Computed effective electron mass and band gap of crystals that contain chlorine

This table collects calculated effective electron mass and band gap for 10 crystals that contain chlorine. The method throughout is r2SCAN+D3(BJ), and the program is VASP 6.6.1.

| crystal | structure | electron mass (mₑ) | band gap (eV) |
|---|---|---|---|
| SbI3Cl8 | P-1 | 2.062 | 1.407 |
| ZrTiP2Cl2 | Pm | 1.640 | 1.659 |
| NbCl5 | I4/m | 1.333 | 1.963 |
| SnH20Se2C8Cl4 | P2_1/c | 1.744 | 3.065 |
| Cs2SnCl6 | Fm-3m | 0.565 | 3.131 |
| AsCl3 | P2_12_12_1 | 1.059 | 4.159 |
| Zn3CdCl8 | R-3m | 0.378 | 4.689 |
| K2BrCl | R-3m | 0.412 | 5.297 |
| Mg3ICl5 | P31m | 0.371 | 5.519 |
| BeBrCl | Ima2 | 0.555 | 6.408 |

As a rule, crystals with a larger band gap have a smaller effective electron mass, though the tendency is not strict. BeBrCl and Zn3CdCl8 show an exception. The band gap is larger for BeBrCl (6.408 eV, against 4.689 eV for Zn3CdCl8), yet the effective electron mass of BeBrCl is larger: 0.555 mₑ against 0.378 mₑ.